# Crystals of four elements: density, effective electron mass, volume per atom and maximum zone-centre phonon frequency without LO shift

Below are 14 crystals of four elements with their density, effective electron mass, volume per atom and maximum zone-centre phonon frequency without LO shift. Each value was calculated in the unnamed plane-wave code with r2SCAN.

| crystal | structure | density (g/cm³) | electron mass (mₑ) | volume per atom (Å³) | max. phonon at Γ, no LO shift (cm⁻¹) |
|---|---|---|---|---|---|
| HgPbSeS | Pmm2 | 6.632 | 0.25 | 32.5 | 210.66 |
| Cd2Hg2SeS3 | P3m1 | 6.259 | 0.05 | 26.6 | 287.07 |
| MgGeAsP | I2_12_12_1 | 3.613 | 0.40 | 23.3 | 366.00 |
| Zn2GeSnAs4 | I-4 | 5.401 | 0.03 | 23.9 | 257.34 |
| Zn2AlAgSe4 | I-42m | 5.101 | 0.14 | 23.7 | 360.80 |
| CsBa2AsBr2 | P-6m2 | 4.291 | 0.35 | 41.4 | 159.43 |
| Sc2AlIn2N5 | R-3m | 6.147 | 0.49 | 11.3 | 682.82 |
| Ca2TaBiO6 | Pmm2 | 5.730 | 2.22 | 16.4 | 808.35 |
| Ba2HfTiO6 | Pmm2 | 7.170 | 2.10 | 13.8 | 712.28 |
| Ba2TaBiO6 | R-3 | 8.005 | 0.51 | 15.8 | 775.24 |
| CdPbTeSe | R3m | 7.623 | 0.18 | 28.7 | 133.24 |
| Zr2TiSnO8 | I-42m | 5.990 | 1.39 | 11.0 | 731.12 |
| ScPb2SbO6 | Fm-3m | 8.444 | 0.31 | 13.3 | 801.81 |
| LiAlCd2Se4 | I-42m | 4.594 | 0.18 | 26.0 | 354.44 |

The maximum zone-centre phonon frequency without LO shift is highest for Ca2TaBiO6 and lowest for CdPbTeSe. The values are 808.35 cm⁻¹ and 133.24 cm⁻¹. In most cases, the maximum zone-centre phonon frequency without LO shift is lower where the volume per atom is larger. This is a tendency, not a rule. One exception is Ca2TaBiO6. It has a larger volume per atom than Sc2AlIn2N5 (16.4 Å³ against 11.3 Å³), but its maximum zone-centre phonon frequency without LO shift is higher (808.35 cm⁻¹ against 682.82 cm⁻¹). This also happens for ScPb2SbO6 and Zr2TiSnO8. ScPb2SbO6 has a larger volume per atom than Zr2TiSnO8 (13.3 Å³ vs. 11.0 Å³). Its maximum zone-centre phonon frequency without LO shift is still higher than that of Zr2TiSnO8 (801.81 cm⁻¹ vs. 731.12 cm⁻¹). The 5 crystals that contain oxygen have a mean maximum zone-centre phonon frequency without LO shift of 765.76 cm⁻¹. The others have a mean of 312.42 cm⁻¹.